# Results for point defects in crystals that contain molybdenum: density of states near the Fermi level and maximum shift of a host atom

This memo reports the density of states near the Fermi level and maximum shift of a host atom of 7 point defects in crystals that contain molybdenum. All values were calculated with r2SCAN+D3(BJ) using VASP 6.6.1.

| crystal | crystal structure | defect | DOS within 0.4 eV of the Fermi level (states/eV per atom) | max. shift of a host atom (Å) |
|---|---|---|---|---|
| NbW2MoSe8 | P-6m2 | Nb-on-W antisite, cell of 36 atoms | 0.31 | 0.0 |
| TaWMo2S8 | P3m1 | Ta-on-Mo antisite (site 1 of 2), cell of 36 atoms | 0.27 | 0.0 |
| VMoSe2S2 | P-6m2 | Se-on-Mo antisite, cell of 24 atoms | 0.40 | 0.2 |
| NbMo3Se8 | Pmm2 | Se vacancy (site 3 of 4), cell of 23 atoms | 0.35 | 0.0 |
| TiMoTe2Se2 | P3m1 | Te-on-Se antisite (next to 3 Mo), cell of 24 atoms | 0.33 | 0.1 |
| Mo2Te3Se | P2_1/m | Te vacancy (site 3 of 3), cell of 23 atoms | 0.35 | 0.1 |
| NbW2MoS8 | P-6m2 | Nb interstitial, cell of 37 atoms | 0.36 | 1.4 |

The density of states near the Fermi level ranges from 0.27 states/eV per atom for the Ta-on-Mo antisite in TaWMo2S8 to 0.40 states/eV per atom for the Se-on-Mo antisite in VMoSe2S2. The data indicate that maximum shift of a host atom and density of states near the Fermi level tend to increase together. A larger maximum shift of a host atom is mostly accompanied by a higher density of states near the Fermi level. One exception is the Te-on-Se antisite in TiMoTe2Se2, compared with the Se vacancy in NbMo3Se8. Although the maximum shift of a host atom of the Te-on-Se antisite in TiMoTe2Se2 is larger (0.1 Å against 0.0 Å), its density of states near the Fermi level (0.33 states/eV per atom) is lower than that of the Se vacancy in NbMo3Se8 (0.35 states/eV per atom). Separating the 3 crystals that contain tungsten from the rest gives mean densities of states near the Fermi level of 0.31 states/eV per atom and 0.36 states/eV per atom, respectively.